## Density and lattice parameter a for a set of crystals with the rock-salt structure

For 7 crystals with the rock-salt structure, the density and lattice parameter a were calculated with BLYP in VASP, and the results are collected in the table.

| crystal | density (g/cm³) | a (Å) |
|---|---|---|
| HfC | 12.19 | 4.700 |
| NiO | 6.32 | 4.282 |
| InAs | 6.09 | 5.914 |
| TiTe | 6.01 | 5.788 |
| YSb | 5.55 | 6.318 |
| NaCl | 2.04 | 5.750 |
| AlCl | 1.64 | 6.322 |

As a rule, a higher density goes with a smaller lattice parameter a, though the pattern is not strict. InAs and NaCl go against this tendency. The density of InAs is higher (6.09 g/cm³ against 2.04 g/cm³), while its lattice parameter a is larger: 5.914 Å against 5.750 Å. The lattice parameter a ranges from 4.282 Å for NiO to 6.322 Å for AlCl.

As BLYP usually overestimates volumes a little, the densities here are likely slightly lower than measured.